## Computed elastic constant C13 and shear modulus across crystals of space group R-3m

For 15 crystals of space group R-3m, elastic constant C13 and shear modulus were computed with MACE 0.3.16 at the MACE-MPA-0 level and are collected below.

| crystal | C13 (GPa) | shear modulus (GPa) |
|---|---|---|
| Rb5AuSb2 | 7 | 4.4 |
| Sn2Te3S | 15 | 7.1 |
| NaSbS2 | 26 | 23.5 |
| CaAg4As2 | 32 | 19.3 |
| CaGe2 | 38 | 32.6 |
| Lu2BiSb | 43 | 32.7 |
| ScSb5O12 | 64 | 33.1 |
| AuSbO2 | 67 | 15.2 |
| ScAlN2 | 83 | 135.7 |
| TiRuSi4 | 90 | 39.3 |
| Hf2BO | 103 | 84.1 |
| CoNiSi2Ge2 | 112 | 49.8 |
| Co3Ru2Si10 | 144 | 32.6 |
| CoNi2IrSi8 | 145 | 47.6 |
| TaNb2CrN4 | 273 | 53.2 |

- Elastic constants C13 range from 7 GPa for Rb5AuSb2 to 273 GPa for TaNb2CrN4.
- Crystals with a higher shear modulus tend to have a higher elastic constant C13 as well.
- An exception is ScAlN2, whose shear modulus of 135.7 GPa exceeds that of Co3Ru2Si10 (32.6 GPa), yet whose elastic constant C13 (83 GPa) is lower than that of Co3Ru2Si10 (144 GPa).
- Likewise, CaGe2 shows a higher shear modulus than AuSbO2 (32.6 GPa versus 15.2 GPa), while its elastic constant C13 (38 GPa) is lower than that of AuSbO2 (67 GPa).
- A mean elastic constant C13 of 134 GPa is found for the 3 crystals that contain cobalt. The remaining crystals average 70 GPa.